The table below lists the formation energy and band gap of 10 crystals that contain silicon, calculated with PBE+D3(BJ) in SIESTA. Note on the mean atomic mass: it follows from the composition and is not an output of the calculations.

| crystal | formation energy (eV/atom) | mean atomic mass (u) | band gap (eV) |
|---|---|---|---|
| Sr2Si (Pnma) | -0.52 | 67.78 | 0.306 |
| SiSe2 (Ibam) | -0.38 | 62.01 | 1.629 |
| SiSeS (Ima2) | -0.56 | 46.37 | 2.067 |
| Cd2SiGeO6 (R3) | -1.75 | 42.15 | 1.897 |
| Si2SeS3 (Cm) | -0.65 | 38.55 | 2.293 |
| SiS2 (P2_1/c) | -0.86 | 30.74 | 2.595 |
| MgSiP2 (Pna2_1) | -0.41 | 28.58 | 1.825 |
| Na2BeSiO4 (Pc) | -2.51 | 18.38 | 4.735 |
| Mg2SiH2O5 (Imm2) | -2.24 | 15.87 | 4.334 |
| Li2BeSiO4 (Pc) | -2.65 | 14.37 | 6.082 |

On the whole, the formation energy tends to fall as the band gap rises. The tendency does not hold for Si2SeS3 and Cd2SiGeO6. The band gap is 2.293 eV for Si2SeS3 and 1.897 eV for Cd2SiGeO6, while the formation energy is -0.65 eV/atom and -1.75 eV/atom respectively, so the formation energy of Si2SeS3 is higher. The formation energy ranges from -2.65 eV/atom for Li2BeSiO4 to -0.38 eV/atom for SiSe2.